Results for crystals with the zinc-blende structure: mean nearest-neighbour distance, density and band gap

The following table lists 9 crystals with the zinc-blende structure together with their mean nearest-neighbour distance, density and band gap, values that were obtained from r2SCAN+D3(BJ)-ATM calculations carried out in the unnamed plane-wave code. The mean atomic mass listed in the table is not a result of the calculations but follows directly from the chemical formula.

| crystal | mean nearest-neighbour distance (Å) | mean atomic mass (u) | density (g/cm³) | band gap (eV) |
|---|---|---|---|---|
| BN | 1.56 | 12.4 | 3.52 | 5.01 |
| BP | 1.96 | 20.9 | 3.00 | 1.40 |
| GaP | 2.35 | 50.3 | 4.17 | 1.83 |
| AlP | 2.36 | 29.0 | 2.36 | 1.91 |
| ZnSe | 2.44 | 72.2 | 5.34 | 1.92 |
| MgSe | 2.56 | 51.6 | 3.30 | 3.39 |
| InAs | 2.63 | 94.9 | 5.59 | 0.15 |
| CdSe | 2.64 | 95.7 | 5.58 | 1.07 |
| HgSe | 2.67 | 139.8 | 7.95 | 0.00 |

- Within this set, HgSe has the largest mean nearest-neighbour distance, at 2.67 Å, whereas BN has the smallest mean nearest-neighbour distance, at 1.56 Å.
- There is a general tendency for the mean nearest-neighbour distance to increase along with the mean atomic mass: a higher mean atomic mass usually goes together with a larger mean nearest-neighbour distance.
- GaP runs against this tendency: its mean atomic mass of 50.3 u is higher than that of AlP (29.0 u), yet its mean nearest-neighbour distance, 2.35 Å, is smaller than the 2.36 Å found for AlP.
- The series BP 1.96 Å, AlP 2.36 Å, GaP 2.35 Å replaces one element by its heavier counterparts in the same group, but the mean nearest-neighbour distance does not change monotonically along it.